For 9 crystals of space group Pm-3m that contain fluorine, the Debye temperatures were calculated with PBEsol, using Quantum ESPRESSO. The table collects the results. The mean atomic mass is not a calculated result. It follows directly from the formula.

```
crystal  mean atomic mass (u)  elastic Debye temperature (K)
SnPb3F8                  74.4                         235.23
Cs3RbF4                  70.0                         177.97
Rb4IF3                   65.7                         168.53
Rb4BrF3                  59.8                         188.89
Rb4ClF3                  54.3                         206.11
K3TeF                    52.8                         239.75
K4BrF3                   36.7                         260.49
K4Cl3F                   35.2                         251.89
Na4IF3                   34.5                         283.48
```

The Debye temperature ranges from 168.53 K for Rb4IF3 to 283.48 K for Na4IF3. Crystals with a higher Debye temperature mostly have a lower mean atomic mass. Compare SnPb3F8 with Rb4IF3: a higher Debye temperature for SnPb3F8 (235.23 K against 168.53 K) comes with a higher mean atomic mass (74.4 u against 65.7 u). The Debye temperature drops step by step along Rb4ClF3 206.11 K, Rb4BrF3 188.89 K, Rb4IF3 168.53 K, where a single element moves down its group. SnPb3F8 and K3TeF have nearly the same Debye temperature, 235.23 K and 239.75 K, but clearly different mean atomic masses: 74.4 u and 52.8 u. Among the 4 crystals that contain rubidium, the mean Debye temperature is 185.38 K. The other crystals give a mean of 254.17 K.